The table lists the maximum gap near the Fermi level and maximum atomic spin moment of 8 point defects in crystals that contain magnesium, calculated with PBEsol in GPAW. Structural relaxation had been carried out beforehand with PBE.

| crystal | crystal structure | defect | max. gap near the Fermi level (eV) | max. spin moment of an atom (μB) |
|---|---|---|---|---|
| MgGa2O4 | spinel | Cu-doped, cell of 28 atoms | 1.690 | 0.60 |
| MgF2 | P4_2/mnm | Mg vacancy, cell of 23 atoms | 7.038 | 0.31 |
| MgTe2 | Pa-3 | I-doped, cell of 24 atoms | 0.447 | 0.27 |
| Mg2B2O5 | P-1 | 12.5% Ga | 2.809 | 0.33 |
| Mg2TiO4 | Imma | Mg-on-Ti antisite, cell of 28 atoms | 2.386 | 0.19 |
| MgSiO3 | C2/m | Cu-doped, cell of 30 atoms | 2.460 | 0.64 |
| MgI2 | – | Te-doped, sheet, cell of 36 atoms | 3.295 | 0.28 |
| Mg2SiGeO6 | R3 | Mg-on-Ge antisite, cell of 40 atoms | 4.279 | 0.11 |

No clear link between the maximum atomic spin moment and the maximum gap near the Fermi level can be seen here. The maximum gap near the Fermi level ranges from 0.447 eV for I-doped MgTe2 to 7.038 eV for the Mg vacancy in MgF2.